Here we look at 12 crystals that contain nickel. Their bulk modulus and Young's modulus were calculated with MACE-MPA-0 in MACE and are given in the table.

```
crystal,bulk modulus (GPa),Young's modulus (GPa)
Ni3PtGe4 (Pm),124.2,129
AlNi6Sn2 (P-62m),147.7,124
Fe3Ni2 (Immm),156.5,173
Co3NiCu4 (P4/mmm),159.1,177
Ni3RuSi8 (Cmmm),159.9,101
Fe3NiPt (P2/c),168.2,118
Fe3CoNi3 (Imm2),169.9,180
Al7Co2Ni5 (P2/m),175.1,208
Fe2Co2NiPt (Amm2),184.3,212
NbMnNiIr (Pmm2),188.6,215
Fe2CoNi2Pd2Pt (Pmmm),188.8,225
MnFe2Ni9 (P4/mmm),201.5,261
```

The highest bulk modulus belongs to MnFe2Ni9 (201.5 GPa). The lowest bulk modulus belongs to Ni3PtGe4 (124.2 GPa). As a rule of thumb for this table, the Young's modulus is higher in crystals whose bulk modulus is higher. Not every pair fits. Ni3RuSi8 has a bulk modulus of 159.9 GPa and Ni3PtGe4 one of 124.2 GPa, so the bulk modulus of Ni3RuSi8 is higher, but the Young's modulus of Ni3RuSi8 is lower: 101 GPa, compared with 129 GPa for Ni3PtGe4. The bulk modulus is almost identical for Co3NiCu4 and Ni3RuSi8, 159.1 GPa against 159.9 GPa, yet their Young's moduli differ clearly, 177 GPa against 101 GPa.